Calculated minimum direct gap and effective electron mass of sheets that contain selenium

For 6 sheets that contain selenium, we calculated the minimum direct gap and effective electron mass with optB88-vdW, using SIESTA. The results are collected in the table below. Before these calculations, the structures had been relaxed with r2SCAN+D3(BJ).

```
crystal             form  minimum direct gap (eV)  electron mass (mₑ)
Mo2SeS3         2 layers                     1.57                 0.5
WMoSe3S     single layer                     1.54                 0.5
Pt2Sn2SeS7      2 layers                     1.50                 0.8
MoSe2           2 layers                     1.42                 0.6
BiSbTe2Se   single layer                     1.12                 0.1
HfSeS           2 layers                     0.91                 0.5
```

The effective electron mass ranges from 0.1 mₑ for BiSbTe2Se to 0.8 mₑ for Pt2Sn2SeS7. In this table, the effective electron mass and the minimum direct gap show no clear relation.